I computed the effective hole mass, band gap and mean nearest-neighbour distance of 15 crystals that contain potassium at the PBE level with VASP, and the table below summarizes the values.

```
crystal      structure  hole mass (mₑ)  band gap (eV)  mean nearest-neighbour distance (Å)
KGdSeO             R3m           0.466            1.2                                 2.70
KLi4Ag3S4        P-43m           0.500            1.0                                 2.62
KZrAuS3           Cmcm           0.623            0.7                                 2.61
K5Sr2P3         I4/mmm           0.631            0.4                                 3.32
Cs3K3Br2O2        Fmmm           0.891            0.5                                 2.98
K2Li2HfTiN4      I-42m           1.033            2.0                                 2.18
K2Zn3P2Br2        Ima2           1.167            2.2                                 2.61
K6TaNbSe16          C2           1.406            0.5                                 2.65
CsK3Br4          Im-3m           1.447            3.8                                 3.60
Cs5KZnSe4           Cc           1.514            1.5                                 3.10
K3SbS4          Cmc2_1           1.625            2.2                                 2.69
K2NaCl3         I4/mmm           1.975            4.8                                 2.98
KCrSeS             R3m           2.164            1.0                                 2.66
KScBr4            Cmmm           2.679            2.4                                 2.75
KLi7O4           P-43m           3.403            3.9                                 2.09
```

For these crystals, knowing the band gap says little about the mean nearest-neighbour distance. CsK3Br4 has the largest mean nearest-neighbour distance in the table, at 3.60 Å, while the smallest mean nearest-neighbour distance, 2.09 Å, belongs to KLi7O4.